Elastic constant C44 and density of selected crystals that contain indium

The table below lists elastic constant C44 and density for 9 crystals that contain indium, calculated with PBEsol in VASP 6.6.1.

| crystal | structure | C44 (GPa) | density (g/cm³) |
|---|---|---|---|
| InCuO | P4_322 | 7.91 | 6.053 |
| In3Sb2P | P3m1 | 20.04 | 5.449 |
| AlInSe3 | R3c | 23.92 | 5.547 |
| In5SbP4 | R3m | 24.17 | 5.018 |
| AlGaIn2As4 | P3m1 | 25.22 | 5.104 |
| In4BiP3 | P-43m | 32.60 | 5.605 |
| GaIn2As3 | I-4m2 | 39.31 | 5.507 |
| Li2InCd | F-43m | 44.55 | 5.420 |
| AlIn2N3 | I-4m2 | 96.08 | 6.062 |

- I see no consistent connection between density and elastic constant C44 in these data.
- InCuO and AlIn2N3 have nearly the same density (6.053 g/cm³ and 6.062 g/cm³) but clearly different elastic constant C44 (7.91 GPa and 96.08 GPa).
- Elastic constant C44 ranges from 7.91 GPa for InCuO to 96.08 GPa for AlIn2N3.